## Crystals that contain zinc: elastic constant C13, elastic constant C33 and volume per atom

The table holds 11 crystals that contain zinc. It lists their elastic constant C13, elastic constant C33 and volume per atom. SIESTA 5.4.2 was used to compute these with PBEsol+D3.

```
crystal         C13 (GPa)  C33 (GPa)  volume per atom (Å³)
ZnSiN2 (R3m)         98.3     373.81                 10.33
ZnO (P4_2/mnm)      141.1     244.42                 12.13
Zn4TeS3 (P3m1)       52.3     143.73                 20.61
CdZnS2 (R3m)         57.3     131.45                 21.59
CdZnS2 (P3m1)        56.9     134.99                 21.71
MgZnSe2 (R3m)        40.9      97.74                 24.09
ZnCdSe2 (P3m1)       48.4     109.35                 25.09
ZnCdSe2 (R3m)        47.6     103.11                 25.09
ZnGeBr6 (R3)          7.5      32.56                 26.59
ZnCdTe2 (R3m)        37.2      85.44                 30.65
ZnCdTe2 (P3m1)       36.9      88.96                 30.92
```

The elastic constant C33 mostly falls as the volume per atom grows. A few crystals may break this pattern. Compare ZnCdTe2 (P3m1) with ZnGeBr6. The volume per atom is larger for ZnCdTe2 (P3m1), at 30.92 Å³ against 26.59 Å³. The elastic constant C33 of ZnCdTe2 (P3m1), 88.96 GPa, is nevertheless higher than that of ZnGeBr6, 32.56 GPa. Of all crystals here, ZnCdTe2 (P3m1) has the largest volume per atom. Its value is 30.92 Å³. The smallest volume per atom is that of ZnSiN2, at 10.33 Å³.